## Cadmium vacancies: defect formation energy, outward shift of the neighbours and maximum shift of a host atom

This table gives calculated values of the defect formation energy, outward shift of the neighbours and maximum shift of a host atom for 8 cadmium vacancies, obtained with MACE-MPA-0+D3(BJ) in MACE 0.3.16.

| crystal | crystal structure | defect | defect formation energy (eV) | mean outward shift of neighbours (Å) | max. shift of a host atom (Å) |
|---|---|---|---|---|---|
| CdO | wurtzite | Cd vacancy, cell of 35 atoms | 2.119 | 0.26 | 0.83 |
| Zn3Cd2PbSe6 | Cm | Cd vacancy (site 1 of 2), cell of 35 atoms | 1.866 | -0.29 | 0.40 |
| ZnCdTe2 | P3m1 | Cd vacancy, cell of 35 atoms | 1.639 | -0.34 | 0.39 |
| ZnCd3Te2Se2 | Cmm2 | Cd vacancy (site 1 of 2), cell of 31 atoms | 1.504 | -0.27 | 0.38 |
| HgCdTe2 | Cm | Cd vacancy (site 1 of 3), cell of 35 atoms | 1.135 | -0.29 | 0.33 |
| ZnCd5Se5S | Pm | Cd vacancy (site 5 of 5), cell of 23 atoms | 2.344 | -0.22 | 0.32 |
| CdS | zinc blende | Cd vacancy, cell of 31 atoms | 2.687 | -0.25 | 0.25 |
| MgZnCdO3 | P3m1 | Cd vacancy, cell of 23 atoms | 3.038 | 0.07 | 0.09 |

With some exceptions, the crystals with higher defect formation energies are also those with larger outward shifts of the neighbours. The Cd vacancy in CdS and the Cd vacancy in CdO run against this tendency. Although the defect formation energy of the Cd vacancy in CdS is higher, 2.687 eV as against 2.119 eV, its outward shift of the neighbours (-0.25 Å) is smaller than that of the Cd vacancy in CdO (0.26 Å). The outward shift of the neighbours ranges from -0.34 Å for the Cd vacancy in ZnCdTe2 to 0.26 Å for the Cd vacancy in CdO. Of the crystals in the table, 3 contain tellurium. Their mean outward shift of the neighbours is -0.30 Å, against -0.09 Å for the remaining crystals. Defect energies are for neutral defects, with atoms exchanged with the pure elements.